Table of distance to the site's neighbours and change in volume per atom for point defects in crystals that contain aluminium

The data set covers 8 point defects in crystals that contain aluminium. For each crystal it gives distance to the site's neighbours and change in volume per atom, calculated with GFN1-xTB using tblite 0.8.0.

```
crystal    crystal structure                                                                defect  mean distance to neighbours (Å)  change in volume (%)
AlP              zinc blende                                            As-doped, cell of 54 atoms                             2.46                  -0.1
GaAlP2                   R3m                                                                25% Si                             2.32                   0.6
AlGa2As3               I-4m2   Sn-doped, −1.2% biaxial strain in the (001) plane, cell of 30 atoms                             2.69                   0.8
GaAlAs2                 P3m1                                            Hg-doped, cell of 36 atoms                             2.70                   1.1
AlGaInP3                P3m1                                            Cd-doped, cell of 36 atoms                             2.73                   1.6
Al2InP3                 P3m1  Pb-doped, −2.4% biaxial strain in the (0001) plane, cell of 24 atoms                             2.66                   1.7
Al3BAs2P2               P3m1                                            Si-doped, cell of 32 atoms                             2.22                   2.6
Ga3AlAs4                Amm2                                                                25% Si                             2.49                   3.1
```

Knowing the change in volume per atom of a crystal here says little about its distance to the site's neighbours. The 4 crystals that contain arsenic have a mean change in volume per atom of 1.9 %. The others have a mean of 0.9 %.